Properties of point defects in crystals that contain tellurium: distance to the site's neighbours and change in volume per atom

This table contains distance to the site's neighbours and change in volume per atom of 12 point defects in crystals that contain tellurium, computed at the r2SCAN level with the unnamed plane-wave code.

```
crystal	crystal structure	defect	mean distance to neighbours (Å)	change in volume (%)
Mg2Zn2Hg3Te7	Cm	7.14% Sb	2.71	-0.23
GeSnSb2Te5	Cm	Br-doped, cell of 36 atoms	3.17	0.38
CdHgTeS	P-4m2	12.5% Ga	2.50	-0.33
Zn4Hg3Te5Se2	R3m	Ga-doped, cell of 42 atoms	2.68	1.22
Zn2CdTe3	P3m1	In-doped, cell of 24 atoms	2.93	3.38
GaInCuAgTe4	I-4	12.5% Hg	2.81	0.50
CdCu2GeTe4	I-42m	5% Bi	2.69	0.21
BaTe	CsCl type	Br-doped, cell of 32 atoms	3.73	-0.86
HgTe	zinc blende	Si-doped, cell of 54 atoms	2.47	-1.30
GaTe	rock salt	Zn-doped, cell of 54 atoms	2.90	-0.32
Cd2TeSe	P-4m2	In-doped, cell of 32 atoms	2.82	1.00
HfSnTe4	Imma	6.25% Cl	2.91	0.56
```

Br-doped BaTe shows the largest distance to the site's neighbours of the table and Si-doped HgTe the smallest. No consistent tendency links the change in volume per atom to the distance to the site's neighbours among the listed crystals. A mean distance to the site's neighbours of 2.59 Å is found for the 4 crystals that contain mercury. For the others, the mean is 3.00 Å.